Effective electron mass, volume per atom and Poisson's ratio across crystals that contain zirconium

For 14 crystals that contain zirconium, the effective electron mass, volume per atom and Poisson's ratio were calculated with r2SCAN, using VASP. The results are collected in the table that follows.

```
crystal	structure	electron mass (mₑ)	volume per atom (Å³)	Poisson's ratio
SrZrO3	Pnma	0.69	13.9	0.26
SrZrO3	cubic perovskite	0.51	14.3	0.25
BaSrZr2O6	P4/mmm	0.51	14.6	0.25
ZrO2	fluorite	0.85	11.0	0.31
ZrHfO4	I4_1/a	0.90	11.1	0.34
ZrHfSiGeO8	I-4m2	2.15	11.2	0.30
ZrSiSe4	I4_1/amd	0.27	25.0	0.29
BaZrO3	cubic perovskite	0.50	15.0	0.24
ZrO2	P4_2/nmc	0.83	11.3	0.33
Zr3HfO8	I-42m	0.87	11.2	0.34
ZrO2	P2_1/c	1.54	11.8	0.29
ZrCoAs	half-Heusler	2.22	16.3	0.27
ZrSiGeSnO8	I-4m2	0.43	11.3	0.30
ZrTiAl4O10	Amm2	3.96	10.6	0.29
```

The table points to an inverse tendency: the volume per atom mostly declines as the Poisson's ratio grows. The tendency does not hold everywhere. For ZrO2 (P4_2/nmc), the Poisson's ratio is 0.33, above the 0.29 of ZrTiAl4O10, but the volume per atom of ZrO2 (P4_2/nmc), 11.3 Å³, is larger than that of ZrTiAl4O10, 10.6 Å³. Averaged over the 3 crystals that contain hafnium, the Poisson's ratio is 0.33. For the remainder, the average is 0.28.